## Calculated maximum atomic spin moment and Fermi velocity for crystals with the Heusler structure

For this table we calculated the maximum atomic spin moment and Fermi velocity of 13 crystals with the Heusler structure, using PBE as implemented in FLEUR MaX-R8.1.

| crystal | max. spin moment of an atom (μB) | mean Fermi velocity (×10⁵ m/s) |
|---|---|---|
| MnRu2Ge | 2.9 | 2.901 |
| MnGaNi2 | 3.4 | 4.173 |
| Sr2NdIn | 3.8 | 0.522 |
| Ca2NdIn | 3.7 | 0.545 |
| FeRu2Si | 3.0 | 3.300 |
| Ba2NdIn | 3.7 | 0.674 |
| FeCo2Ge | 2.9 | 2.974 |
| FeCo2Pt | 2.8 | 2.424 |
| MnCo2Si | 2.9 | 5.072 |
| MnNi2Ge | 3.4 | 4.057 |
| CoAg2Ru | 1.9 | 2.858 |
| VCo2Pb | 1.0 | 1.464 |
| TiMnCo2 | 3.1 | 2.989 |

Among the crystals in the table, MnCo2Si has the highest Fermi velocity at 5.072 ×10⁵ m/s, and Sr2NdIn has the lowest at 0.522 ×10⁵ m/s. We see no clear connection between maximum atomic spin moment and Fermi velocity across these crystals.